For 13 crystals of space group P4/nmm that contain fluorine we list here the band gap and lattice parameter a, which were obtained from calculations with PBEsol, carried out in GPAW.

| crystal | band gap (eV) | a (Å) |
|---|---|---|
| YOF | 5.077 | 3.80 |
| SnClF | 2.229 | 3.97 |
| In2SbF | 0.000 | 4.01 |
| SrBrF | 5.049 | 4.18 |
| BaZnAsF | 0.218 | 4.20 |
| SrCdAsF | 0.911 | 4.25 |
| SrAgTeF | 1.317 | 4.30 |
| BaClF | 5.240 | 4.36 |
| BaMgAsF | 1.476 | 4.37 |
| BaHgAsF | 0.000 | 4.45 |
| BaBrF | 4.689 | 4.47 |
| BaCdSbF | 0.253 | 4.56 |
| BaIF | 3.782 | 4.62 |

- Of the crystals listed, BaIF has the largest lattice parameter a, 4.62 Å, and YOF the smallest, at 3.80 Å.
- As far as this set of crystals is concerned, the lattice parameter a gives no clear indication of the band gap.
- In the series BaClF 4.36 Å, BaBrF 4.47 Å, BaIF 4.62 Å, where only one element changes as one moves down a group of the periodic table, the lattice parameter a rises at each step.